Each row holds one of 9 crystals of space group Pm that contain phosphorus. The columns give bulk modulus, estimated Vickers hardness and formation energy. The values come from calculations with MACE-MPA-0+D3(BJ) in MACE.

\begin{tabular}{lrrr}
\hline
crystal & bulk modulus (GPa) & estimated Vickers hardness (GPa) & formation energy (eV/atom) \\
\hline
Al4Ga2As3P3 & 89.8 & 6 & -0.448 \\
Al2Ga6P7N & 90.2 & 6 & -0.417 \\
Al2Ga2InP5 & 87.2 & 6 & -0.411 \\
Al4GaIn5P10 & 83.3 & 5 & -0.329 \\
Al2Ga5InSb2P6 & 71.8 & 4 & -0.281 \\
AlGa2InSbP3 & 71.9 & 4 & -0.255 \\
Ga4Sb2AsP & 66.7 & 5 & -0.218 \\
Al2GaIn5Sb2P6 & 66.8 & 3 & -0.177 \\
Al2Ga2Sb3P & 62.6 & 4 & -0.156 \\
\hline
\end{tabular}

At 90.2 GPa, Al2Ga6P7N has the highest bulk modulus in the table. At the other end stands Al2Ga2Sb3P, with 62.6 GPa. In most pairs of crystals, the one with the higher formation energy has the lower bulk modulus. The tendency fails for Al2Ga6P7N and Al4Ga2As3P3. The formation energy is −0.417 eV/atom for Al2Ga6P7N and −0.448 eV/atom for Al4Ga2As3P3. The bulk modulus is 90.2 GPa for Al2Ga6P7N and 89.8 GPa for Al4Ga2As3P3, so that of Al2Ga6P7N is higher. In the table, 5 crystals contain antimony. Their mean bulk modulus is 68.0 GPa, against 87.6 GPa for the rest.